### Films that contain oxygen: band gap, surface energy, ionisation energy and mean nearest-neighbour distance

This table contains 14 films that contain oxygen together with their band gap, surface energy, ionisation energy and mean nearest-neighbour distance, each calculated with PBEsol as implemented in the unnamed plane-wave code.

| crystal | crystal structure | film | band gap (eV) | surface energy (J/m²) | ionisation energy (eV) | mean nearest-neighbour distance (Å) |
|---|---|---|---|---|---|---|
| CdSnO3(11-20) | R3c | 8.3 Å | 0.77 | 1.194 | 6.6 | 2.06 |
| NaNbO3(11-20) | R3c | 11.0 Å | 2.57 | 0.930 | 6.5 | 1.97 |
| Mg2As2O7(110) | C2/m | 10.2 Å | 3.47 | 0.548 | 7.7 | 1.75 |
| Sr3Al2O6(101) | I4/mmm | 11.0 Å | 2.32 | 0.985 | 4.5 | 2.02 |
| LiNbO3(0001) | R-3 | 14.2 Å | 3.99 | 0.281 | 6.7 | 1.92 |
| KLaTi2O6(100) | I-42m | 5.5 Å | 3.13 | 0.828 | 5.1 | 1.97 |
| HfO2(100) | P2_1/c | 15.1 Å | 3.64 | 1.788 | 7.3 | 2.04 |
| SrBiClO2(100) | Cmcm | 5.7 Å | 2.30 | 0.789 | 6.1 | 2.36 |
| CaSnO3(11-20) | R-3 | 11.0 Å | 2.33 | 1.203 | 6.3 | 2.08 |
| SiO2(101) | P4_12_12 | 8.2 Å | 5.32 | 0.989 | 8.6 | 1.63 |
| KClO3(11-20) | R3m | 17.1 Å | 5.11 | 0.126 | 6.4 | 1.76 |
| CaZnO2(11-20) | R-3m | 8.0 Å | 1.37 | 1.332 | 4.0 | 2.13 |
| ThSO(100) | P4/nmm | 9.8 Å | 1.73 | 1.198 | 4.8 | 2.49 |
| Cu2O(111) | Pn-3m | 9.8 Å | 0.56 | 0.923 | 4.8 | 1.82 |

For most pairs of crystals in the table, the one with the higher ionisation energy also has the larger band gap. An exception is CdSnO3(11-20): its ionisation energy is higher than that of KLaTi2O6(100) (6.6 eV against 5.1 eV), yet its band gap is smaller (0.77 eV against 3.13 eV). CaSnO3(11-20) and KClO3(11-20) have nearly the same ionisation energy (6.3 eV and 6.4 eV) but clearly different values of band gap (2.33 eV and 5.11 eV).